Below are 13 crystals that contain tellurium with their Poisson's ratio, bulk modulus, elastic constant C13 and longitudinal speed of sound. All values are calculated, with PET-OMAD-S in UPET.

```
crystal,Poisson's ratio,bulk modulus (GPa),C13 (GPa),longitudinal speed of sound (km/s)
Mg3Te2Se (P3m1),0.36,37.2,25.6,3.767
Zn2Cd2Te3Se (R3m),0.33,46.5,30.9,3.486
Mg3Zn3TeS5 (P3m1),0.34,58.5,38.1,4.989
HgCdTe2 (P-4m2),0.37,39.2,35.2,2.809
Cu2HgSiTe4 (I-42m),0.34,53.6,46.3,3.479
Sr2CaTe3 (P-3m1),0.25,36.4,25.7,3.703
Zn2TeSe (P-4m2),0.30,55.0,43.7,3.994
SnTe (R3m),0.29,43.4,37.2,3.308
CsKMgTe2 (P-4m2),0.34,20.7,15.1,2.879
CaCu2SiTe4 (I-42m),0.43,45.2,38.9,3.258
NiTe (NiAs type),0.35,107.6,82.5,4.251
SnPb3Te3Se (P4/mmm),0.28,38.9,1.3,2.885
Mg7Te6Se (R-3m),0.24,49.9,32.2,4.340
```

Crystals with a higher elastic constant C13 mostly have a higher bulk modulus as well. The tendency does not hold for HgCdTe2 and Zn2Cd2Te3Se. The elastic constant C13 of HgCdTe2 is higher (35.2 GPa against 30.9 GPa), but its bulk modulus (39.2 GPa) is lower than that of Zn2Cd2Te3Se (46.5 GPa). The bulk modulus ranges from 20.7 GPa for CsKMgTe2 to 107.6 GPa for NiTe.

Whether all of these crystals can actually be made is not settled by calculations like these, and some exist only on paper.